**Computed distance to the site's neighbours, maximum gap near the Fermi level and change in volume per atom of point defects in crystals that contain germanium**

This table records the calculated distance to the site's neighbours, maximum gap near the Fermi level and change in volume per atom for 10 point defects in crystals that contain germanium. All calculations were done with r2SCAN in VASP 6.6.1.

<table>
<tr><th>crystal</th><th>crystal structure</th><th>defect</th><th>mean distance to neighbours (Å)</th><th>max. gap near the Fermi level (eV)</th><th>change in volume (%)</th></tr>
<tr><td>Si9Ge</td><td>I-4</td><td>Bi-doped, cell of 40 atoms</td><td>2.65</td><td>0.637</td><td>1.42</td></tr>
<tr><td>Si3Ge</td><td>P-4m2</td><td>Ga-doped, cell of 32 atoms</td><td>2.39</td><td>0.483</td><td>0.45</td></tr>
<tr><td>SiGe</td><td>P-6m2</td><td>6.25% P</td><td>2.37</td><td>0.472</td><td>−0.68</td></tr>
<tr><td>SiGeN2O</td><td>Cm</td><td>Sb-doped, cell of 35 atoms</td><td>2.04</td><td>1.531</td><td>2.15</td></tr>
<tr><td>SiGeO4</td><td>P-42_1m</td><td>Sn-doped, cell of 24 atoms</td><td>2.00</td><td>3.562</td><td>3.96</td></tr>
<tr><td>SiGeSn2O8</td><td>Imm2</td><td>25% Bi</td><td>2.15</td><td>0.566</td><td>3.50</td></tr>
<tr><td>Li2GeO3</td><td>Cmc2_1</td><td>Al-doped, cell of 36 atoms</td><td>1.76</td><td>3.861</td><td>−0.17</td></tr>
<tr><td>Zr3GeO8</td><td>I-42m</td><td>Sc-doped, cell of 24 atoms</td><td>2.07</td><td>4.456</td><td>−0.01</td></tr>
<tr><td>SiGe7</td><td>R3m</td><td>Al-doped, cell of 32 atoms</td><td>2.44</td><td>0.359</td><td>0.28</td></tr>
<tr><td>TiGeO4</td><td>Cmmm</td><td>In-doped, cell of 24 atoms</td><td>2.11</td><td>1.990</td><td>4.64</td></tr>
</table>

No clear connection between the maximum gap near the Fermi level and the change in volume per atom was found in this set. In-doped TiGeO4 gave the largest change in volume per atom of all the crystals listed (4.64 %), and SiGe with 6.25% P gave the smallest change in volume per atom (−0.68 %).